**Calculated estimated Vickers hardness and transverse speed of sound for crystals that contain tin**

For this table we calculated the estimated Vickers hardness and transverse speed of sound of 9 crystals that contain tin, using PET-MAD-S 1.6 as implemented in UPET. No calculation was needed for the mean atomic mass, because it is set by the formula of each crystal.

| crystal | structure | estimated Vickers hardness (GPa) | transverse speed of sound (km/s) | mean atomic mass (u) |
|---|---|---|---|---|
| Si4GeSn5 | R3m | 4.0 | 2.37 | 77.9 |
| Ge4Sn | Imm2 | 4.8 | 2.44 | 81.8 |
| GeSn3C2 | P3m1 | 6.9 | 2.67 | 75.5 |
| Si7Sn5 | Cm | 5.3 | 2.89 | 65.8 |
| Si7Ge4Sn | Cm | 6.8 | 3.44 | 50.5 |
| Si12Ge3Sn | Cm | 7.5 | 3.89 | 42.1 |
| Si3GeSn2N8 | Pm | 11.4 | 3.96 | 36.2 |
| Si4SnC5 | R3m | 22.4 | 5.93 | 29.1 |
| Si7SnC8 | P3m1 | 23.5 | 6.35 | 25.7 |

The estimated Vickers hardness spans from 4.0 GPa for Si4GeSn5 up to 23.5 GPa for Si7SnC8. Crystals with a higher transverse speed of sound tend to have a higher estimated Vickers hardness as well, though not in every case. One exception is Si7Sn5. Its transverse speed of sound is higher than that of GeSn3C2 (2.89 km/s against 2.67 km/s), yet its estimated Vickers hardness is lower (5.3 GPa against 6.9 GPa). The 3 crystals that contain carbon have a mean estimated Vickers hardness of 17.6 GPa. The others average 6.6 GPa.